Computed values for crystals of space group P-62m that contain phosphorus: density of states near the Fermi level and mean nearest-neighbour distance

Below are the density of states near the Fermi level and mean nearest-neighbour distance of 7 crystals of space group P-62m that contain phosphorus. All values come from calculations with PBE in VASP 6.6.1.

```
crystal	DOS within 0.2 eV of the Fermi level (states/eV per atom)	mean nearest-neighbour distance (Å)
Ti2P	0.88	2.526
FeAuP	0.83	2.360
FeCuP	0.51	2.304
FeAgP	0.92	2.472
CuRhP	0.68	2.340
CoCuP	0.74	2.295
MnCoP	0.53	2.275
```

With 2.526 Å, the mean nearest-neighbour distance of Ti2P is the largest in the table. The mean nearest-neighbour distance of MnCoP, 2.275 Å, is the smallest. The density of states near the Fermi level mostly follows the mean nearest-neighbour distance: crystals with a larger mean nearest-neighbour distance generally show a higher density of states near the Fermi level. The trend does not hold for Ti2P and FeAgP. Although Ti2P has the larger mean nearest-neighbour distance, 2.526 Å compared with 2.472 Å, its density of states near the Fermi level of 0.88 states/eV per atom is lower than that of FeAgP, 0.92 states/eV per atom. Consider FeCuP 2.304 Å, FeAgP 2.472 Å, FeAuP 2.360 Å. Moving one element down its group changes the mean nearest-neighbour distance, but not always in the same direction.